### Crystals that contain silver: mean nearest-neighbour distance and density

For this exercise I calculated the mean nearest-neighbour distance and density of 6 crystals that contain silver with PBEsol, running VASP, and collected the results in the table below. The mean atomic mass in the table is not a result of the calculations. It follows from the formula alone.

| crystal | structure | mean nearest-neighbour distance (Å) | mean atomic mass (u) | density (g/cm³) |
|---|---|---|---|---|
| Ag2Pb | antifluorite | 2.85 | 141.0 | 9.9 |
| Ga2In5Ag3Au2 | Cm | 2.74 | 119.3 | 9.8 |
| Co2CuAg | P2/m | 2.55 | 72.3 | 9.8 |
| ZrAg | CsCl type | 2.94 | 99.5 | 8.5 |
| ZnAg2SnS4 | I-4 | 2.38 | 66.0 | 4.9 |
| LiBeAgS2 | I-4m2 | 2.37 | 37.6 | 4.2 |

I see a tendency for density and mean atomic mass to go up together, with some exceptions. Among the exceptions I count Co2CuAg and ZrAg. Here the crystal with the higher density, Co2CuAg (9.8 g/cm³ against 8.5 g/cm³), has the lower mean atomic mass (72.3 u against 99.5 u).

The atoms in ZrAg are heavier than those in Co2CuAg, yet ZrAg is less dense. The larger volume per atom accounts for this: 19.52 Å³ against 12.31 Å³, and density is simply mean atomic mass over volume per atom. The density of Ag2Pb (9.9 g/cm³) is close to that of Co2CuAg (9.8 g/cm³). Their mean atomic masses, 141.0 u and 72.3 u, differ clearly. No crystal in the table has a density above that of Ag2Pb (9.9 g/cm³) or below that of LiBeAgS2 (4.2 g/cm³).

These results do not show that every crystal here can be made, and a few exist only on paper.